**Distance to the site's neighbours and change in volume per atom for a set of phosphorus-doped crystals**

The distance to the site's neighbours and change in volume per atom were calculated for 14 phosphorus-doped crystals. The method is GFN1-xTB. The program is tblite.

\begin{tabular}{lrrrr}
\hline
crystal & crystal structure & defect & mean distance to neighbours (Å) & change in volume (\%) \\
\hline
TiN & rock salt & P-doped, cell of 32 atoms & 2.32 & 4.31 \\
PtS & P4\_2/mmc & P-doped, +1.5\% biaxial strain in the (001) plane, cell of 32 atoms & 2.32 & 0.31 \\
Ti2N & I4\_1/amd & P-doped, cell of 30 atoms & 2.37 & 4.04 \\
WS2 & P6\_3/mmc & P-doped, +2\% biaxial strain in the (0001) plane, cell of 24 atoms & 2.45 & -1.64 \\
W2Se3S & P3m1 & P-doped, cell of 24 atoms & 2.46 & -1.42 \\
WMoS4 & R3m & P-doped, +1\% biaxial strain in the (0001) plane, cell of 24 atoms & 2.47 & -2.22 \\
SiGe2Sn & P-4m2 & P-doped, cell of 32 atoms & 2.48 & -0.74 \\
MoSe2 & P6\_3/mmc & P-doped, cell of 24 atoms & 2.49 & -1.37 \\
SiGe3 & C2/m & P-doped, +1\% biaxial strain in the (11-20) plane, cell of 32 atoms & 2.50 & 0.63 \\
Si3Ge12Sn & Pm & P-doped, cell of 32 atoms & 2.51 & -0.79 \\
SiGe7 & P-43m & P-doped, cell of 64 atoms & 2.51 & -0.08 \\
SiGe11 & Cm & P-doped, cell of 24 atoms & 2.52 & -0.81 \\
Si3Ge3Sn2 & Cm & P-doped, cell of 32 atoms & 2.54 & -0.57 \\
GeSn & P3m1 & P-doped, cell of 24 atoms & 2.58 & -0.41 \\
\hline
\end{tabular}

Mean distance to the site's neighbours of the 7 crystals that contain germanium: 2.52 Å. Mean distance to the site's neighbours of the others: 2.41 Å. The change in volume per atom and the distance to the site's neighbours show no clear relation in this table.